All entries in the table come from LDA calculations in the unnamed code and give the band gap, formation energy and mean nearest-neighbour distance of 9 crystals of four elements.

```
crystal	structure	band gap (eV)	formation energy (eV/atom)	mean nearest-neighbour distance (Å)
Be2Cd2HgTe5	R3m	0.496	-0.2274	2.5781
Li3PSe2S2	Fmm2	2.211	-0.8960	2.2188
Ga2In2P3F3	R3	0.000	-0.8868	2.2167
BaSrHf2O6	Cmmm	3.545	-3.6892	2.1822
Ga2BSbP2	P1	0.258	-0.1252	2.1487
ScAl2InN4	Pmmm	1.880	-1.1259	2.1352
Y2ScAl3N6	C2/m	0.577	-1.6634	2.1153
ZrTi2Pb3O9	Cm	2.056	-2.6705	2.0018
HfSiGe2O8	Cmm2	2.500	-2.6307	1.8363
```

The largest band gap in the table belongs to BaSrHf2O6 (3.545 eV), the smallest band gap to Ga2In2P3F3 (0.000 eV). Crystals with a higher formation energy tend to have a smaller band gap. Li3PSe2S2 runs against this trend: its formation energy is higher than that of Y2ScAl3N6 (-0.8960 eV/atom against -1.6634 eV/atom), yet its band gap is larger (2.211 eV against 0.577 eV). Li3PSe2S2 and Ga2In2P3F3 have nearly the same formation energy, -0.8960 eV/atom and -0.8868 eV/atom, but their band gap differs clearly, 2.211 eV against 0.000 eV.